This brief covers 15 crystals that contain silicon. For each, it gives mean nearest-neighbour distance, formation energy and refractive index. The values come from PBE+D3(BJ) calculations run in VASP 6.6.1.

```
crystal      structure  mean nearest-neighbour distance (Å)  formation energy (eV/atom)  long-wavelength refractive index
SiSeS             P3m1                               2.3714                     -0.5086                               2.9
SiS2         CdI2 type                               2.3027                     -0.7137                               2.7
SiSe2             Ibam                               2.2967                     -0.3820                               2.4
SiPCl             Ima2                               2.2004                     -0.1595                               2.4
SiSeS             Ima2                               2.1941                     -0.5556                               2.2
SiS2          P4_2/nmc                               2.1525                     -0.7020                               2.3
SiS2             I-42d                               2.1406                     -0.7424                               2.3
SiS2              Ibam                               2.1394                     -0.7387                               2.1
SiS2            P2_1/c                               2.1362                     -0.7484                               2.2
SiC        zinc blende                               1.8827                     -0.3198                               2.6
SiGeN2             R3m                               1.8198                     -0.5478                               2.5
SiGe3C2O4           C2                               1.7851                     -0.9334                               2.2
SiGeCO2         C222_1                               1.7394                     -1.1650                               2.1
Si3GeC2O4           C2                               1.7286                     -1.3787                               2.0
Si2CO2           I-4m2                               1.7176                     -1.6019                               2.0
```

The trend is positive. A higher formation energy usually comes with a higher refractive index. The trend fails for SiSe2 and SiS2 (CdI2 type). By formation energy, SiSe2 is ahead: -0.3820 eV/atom against -0.7137 eV/atom. By refractive index, the result is lower for SiSe2: 2.4 against 2.7.

Another departure involves SiPCl and SiSeS (P3m1). With -0.1595 eV/atom, SiPCl exceeds the -0.5086 eV/atom of SiSeS (P3m1) in formation energy. The refractive index of SiPCl still does not follow. At 2.4, it is lower than the 2.9 of SiSeS (P3m1). Of the crystals listed, 4 contain oxygen. On average, their refractive index is 2.1. For the others it is 2.4.